**Values of density of states near the Fermi level and defect formation energy for a set of point defects in crystals that contain platinum**

Below are the density of states near the Fermi level and defect formation energy of 10 point defects in crystals that contain platinum. None of these numbers comes from experiment. They were all calculated in GPAW at the r2SCAN level.

```
crystal     crystal structure                                                             defect  DOS within 0.4 eV of the Fermi level (states/eV per atom)  defect formation energy (eV)
Pt2Mo                    Immm                                Pt-on-Mo antisite, cell of 27 atoms                                                        0.7                          -0.1
Ti2Ga2PtRh              P-6m2                                       Ti vacancy, cell of 35 atoms                                                        0.6                           2.3
SrPt2             cubic Laves                                       Sr vacancy, cell of 23 atoms                                                        0.5                          -0.8
PtSn                NiAs type                                       Sn vacancy, cell of 31 atoms                                                        0.4                           2.4
Al2Pt            antifluorite                                       Pt vacancy, cell of 23 atoms                                                        0.4                           4.0
Pt8Si3Ge                 C2/m  Ge-on-Pt antisite (next to 2 Ge, 6 Pt and 2 Si), cell of 24 atoms                                                        0.3                           2.6
Al8CuPtW2              P4/mmm                                Pt-on-Al antisite, cell of 24 atoms                                                        0.3                           1.1
Pt4SiGe                  Cmmm                                Si-on-Ge antisite, cell of 24 atoms                                                        0.3                          -1.0
Al6Cu3Pt                 P3m1                         Cu vacancy (site 2 of 3), cell of 29 atoms                                                        0.2                           0.5
Al3Pt2                  P-3m1                                       Pt vacancy, cell of 44 atoms                                                        0.2                           3.3
```

The mean density of states near the Fermi level is 0.3 states/eV per atom for the 4 crystals that contain aluminium. It is 0.5 states/eV per atom for the others in the table. Now compare density of states near the Fermi level and defect formation energy. In this table there is no clear relation between them.